## Calculated mean nearest-neighbour distances of crystals that contain indium

This table gives the mean nearest-neighbour distances of 11 crystals that contain indium as calculated with PBEsol in the unnamed plane-wave code. Unlike the other columns, the mean atomic mass needs no calculation. It is fixed by the chemical formula.

```
crystal               mean atomic mass (u)  mean nearest-neighbour distance (Å)
AlInCu2O5 (P6_3/mmc)                 38.77                                1.932
InP3 (R-3m)                          51.94                                2.318
Ti4In2BO (P-3m1)                     55.99                                2.340
Al3InAs3P (Pm)                       56.44                                2.436
GaInP2 (Cm)                          61.62                                2.334
InCu4Pd (F-43m)                      79.24                                2.552
In5As4P (Cm)                         90.48                                2.601
In6Sb3As2P (Pm)                     102.92                                2.656
In2CuAgTe4 (I-4)                    113.93                                2.643
InBiSbAs (R3m)                      130.12                                2.942
AlIn2Bi3 (P3m1)                     147.26                                2.827
```

In the mean nearest-neighbour distance column, the top value is found for InBiSbAs and the bottom value for AlInCu2O5, 2.942 Å and 1.932 Å respectively. As a rule, where the mean nearest-neighbour distance is larger, the mean atomic mass is higher too. Ti4In2BO and GaInP2 go against this tendency: Ti4In2BO has the larger mean nearest-neighbour distance (2.340 Å against 2.334 Å), yet its mean atomic mass is lower, 55.99 u against 61.62 u. It should be kept in mind that some of these crystals exist only on paper, and calculations like these do not show whether they can be made.